Computed mean nearest-neighbour distance, effective hole mass and minimum direct gap of crystals of four elements

The mean nearest-neighbour distance, effective hole mass and minimum direct gap given here for 12 crystals of four elements were obtained by calculation, using PBE as implemented in VASP. The column with the mean atomic mass is derived from the formula of each crystal rather than calculated.

| crystal | mean nearest-neighbour distance (Å) | hole mass (mₑ) | mean atomic mass (u) | minimum direct gap (eV) |
|---|---|---|---|---|
| LiSiNO (Pca2_1) | 1.73 | 2.2 | 16.26 | 5.440 |
| SrCaTi2O6 (Cmmm) | 2.08 | 1.2 | 31.94 | 2.123 |
| CaLi2PbO4 (I-42m) | 2.07 | 4.9 | 40.64 | 1.605 |
| SiGeSnS6 (Cc) | 2.21 | 1.4 | 45.75 | 1.872 |
| Ti2SnPbO6 (R-3) | 2.01 | 2.1 | 51.76 | 2.094 |
| ScTaSn2O6 (Amm2) | 2.01 | 0.6 | 55.93 | 2.561 |
| Li2HfWS6 (R3) | 2.38 | 1.0 | 56.86 | 0.837 |
| Na2LaLuS4 (C2/m) | 2.78 | 0.7 | 61.01 | 2.549 |
| Ti2SnPb3O9 (P-3m1) | 2.11 | 0.6 | 65.34 | 2.564 |
| Na2TaNbSe6 (R3) | 2.53 | 0.7 | 79.37 | 0.783 |
| CsSnI2Cl (P4/mmm) | 3.23 | 0.1 | 108.17 | 0.495 |
| RbPbI2Br (P4/mmm) | 3.35 | 0.2 | 125.27 | 1.486 |

The effective hole mass ranges from 0.1 mₑ for CsSnI2Cl to 4.9 mₑ for CaLi2PbO4. As a general tendency, the effective hole mass is smaller where the mean atomic mass is higher.

Not every pair follows the trend. Ti2SnPbO6, whose mean atomic mass is higher than that of SrCaTi2O6 (51.76 u versus 31.94 u), has an effective hole mass of 2.1 mₑ, which is larger than the 1.2 mₑ found for SrCaTi2O6. For the 3 crystals in the table that contain lithium, the effective hole mass averages 2.7 mₑ, while the remaining crystals average 0.8 mₑ.